In what follows, 11 crystals that contain sulfur are compared by their elastic constant C44 and maximum zone-centre phonon frequency without LO shift, all calculated with PBEsol in Quantum ESPRESSO 7.5.

\begin{tabular}{lrr}
\hline
crystal & C44 (GPa) & max. phonon at Γ, no LO shift (cm⁻¹) \\
\hline
HfSiS (P4/nmm) & 96.8 & 374.04 \\
BaCa2S3 (P-3m1) & 43.6 & 299.15 \\
CaS (rock salt) & 34.0 & 230.81 \\
CdS (zinc blende) & 26.2 & 232.27 \\
ZnAg2SnS4 (I-42m) & 25.9 & 331.96 \\
Zn2CdS3 (P3m1) & 22.5 & 339.90 \\
WTeS (F-43m) & 19.8 & 419.58 \\
CdHgS2 (R3m) & 14.1 & 290.49 \\
Mg3TeSeS (P3m1) & 11.6 & 350.95 \\
Hg2TeS (P-4m2) & 10.0 & 210.73 \\
ScAuS2 (R-3m) & 6.2 & 418.60 \\
\hline
\end{tabular}

Across these crystals, the maximum zone-centre phonon frequency without LO shift does not follow the elastic constant C44 in any evident way. Despite almost equal elastic constants C44, 26.2 GPa for CdS and 25.9 GPa for ZnAg2SnS4, the two differ clearly in maximum zone-centre phonon frequency without LO shift: 232.27 cm⁻¹ against 331.96 cm⁻¹.